I calculated the effective hole mass, minimum direct gap and effective electron mass of 17 crystals that contain gallium with LDA in SIESTA, and the table below lists the results. The crystal structures were relaxed beforehand with PBE, not with the method used here. The mean atomic mass is determined by the formula and is not a computed result.

```
crystal     structure  mean atomic mass (u)  hole mass (mₑ)  minimum direct gap (eV)  electron mass (mₑ)
GaAlSb2            Cm                  85.1            0.06                      0.3                0.02
ZnGa2Se4        I-42m                  74.4            0.24                      0.8                0.10
GaIn2P3        Cmc2_1                  65.4            0.14                      0.7                0.05
AlGaSbP           R3m                  62.4            0.12                      0.3                0.14
AlGa7As5P3         Cm                  61.4            0.10                      0.7                0.05
Al3Ga2As5         R3m                  59.5            0.14                      0.8                0.05
Y2GaN3           P3m1                  48.3            2.26                      0.9                0.20
Al2GaAsP2        P3m1                  43.4            0.20                      1.5                0.35
ScGa2BP4           Pm                  39.9            0.69                      0.9                0.46
YAlGaN3            Cm                  37.9            1.23                      2.4                0.65
YAlGaN3          P3m1                  37.9            1.03                      2.0                0.23
MgZnGa4O8       F-43m                  35.5            2.16                      2.7                0.24
Sc3Ga2N5         C2/m                  34.4            0.43                      1.3                0.39
AlGa3O6            Cm                  33.2            3.36                      2.3                0.26
Sc2AlGaN4          Cm                  30.3            0.42                      1.4                0.40
Al2GaN3          P3m1                  27.6            0.72                      3.1                0.26
Al2GaBN4           Cm                  23.8            0.62                      3.3                0.35
```

On the whole, the minimum direct gap is larger where the effective hole mass is larger. Y2GaN3 does not fit this: its effective hole mass is larger than that of Al2GaBN4 (2.26 mₑ against 0.62 mₑ), yet its minimum direct gap is smaller (0.9 eV against 3.3 eV). ScGa2BP4 and Al2GaAsP2 likewise break the pattern. Of the two, ScGa2BP4 has the larger effective hole mass, 0.69 mₑ against 0.20 mₑ for Al2GaAsP2. Even so, the minimum direct gap I obtained for ScGa2BP4, 0.9 eV, is smaller than the 1.5 eV of Al2GaAsP2. AlGa3O6 has the largest effective hole mass in the table, 3.36 mₑ, and GaAlSb2 the smallest, 0.06 mₑ. Averaged over the 3 crystals that contain yttrium, the effective hole mass is 1.51 mₑ. For the rest it is 0.67 mₑ. I cannot tell from these calculations whether every one of these crystals can be made. Some are known only on paper.